Point defects in crystals that contain tin compared by outward shift of the neighbours and defect formation energy

For 8 point defects in crystals that contain tin, we calculated the outward shift of the neighbours and defect formation energy with MACE-MPA-0 in MACE 0.3.16, and the results are listed in the table.

| crystal | crystal structure | defect | mean outward shift of neighbours (Å) | defect formation energy (eV) |
|---|---|---|---|---|
| Cu3Au4PdSn4 | C2/m | Pd-on-Cu antisite (site 1 of 3), cell of 36 atoms | 0.029 | -0.683 |
| Li5Sn2 | R-3m | Li vacancy (next to 4 Li and 4 Sn), cell of 27 atoms | -0.189 | 0.290 |
| AuSn4 | C2/c | Au vacancy, cell of 29 atoms | -0.186 | 0.923 |
| Ge7Sn | P-43m | Sn vacancy, cell of 31 atoms | -0.478 | 1.813 |
| ZrTiPt2Sn2 | R3m | Pt-on-Zr antisite, cell of 24 atoms | 0.045 | 2.827 |
| Si4GeSnN8 | Pm | Sn-on-Si antisite (site 3 of 4), cell of 28 atoms | 0.231 | 3.951 |
| SnC | P6_3mc | Sn vacancy (site 1 of 2), +0.8% biaxial strain in the (0001) plane, cell of 31 atoms | 0.173 | 4.304 |
| Si3Ge2SnN8 | Pm | Ge vacancy (site 2 of 2), cell of 27 atoms | 0.158 | 8.022 |

On the whole, outward shift of the neighbours and defect formation energy move in the same direction here. Crystals with a larger outward shift of the neighbours mostly show a higher defect formation energy. A counterexample is the Pd-on-Cu antisite in Cu3Au4PdSn4, which has a larger outward shift of the neighbours than the Sn vacancy in Ge7Sn (0.029 Å against -0.478 Å) and still a defect formation energy that is lower (-0.683 eV against 1.813 eV). Another pair that goes against the trend is the Sn-on-Si antisite in Si4GeSnN8 and the Ge vacancy in Si3Ge2SnN8. The outward shift of the neighbours of the Sn-on-Si antisite in Si4GeSnN8 is larger, 0.231 Å versus 0.158 Å, but its defect formation energy of 3.951 eV is lower than the 8.022 eV of the Ge vacancy in Si3Ge2SnN8. The defects are neutral, and their energies are for atoms exchanged with the pure elements.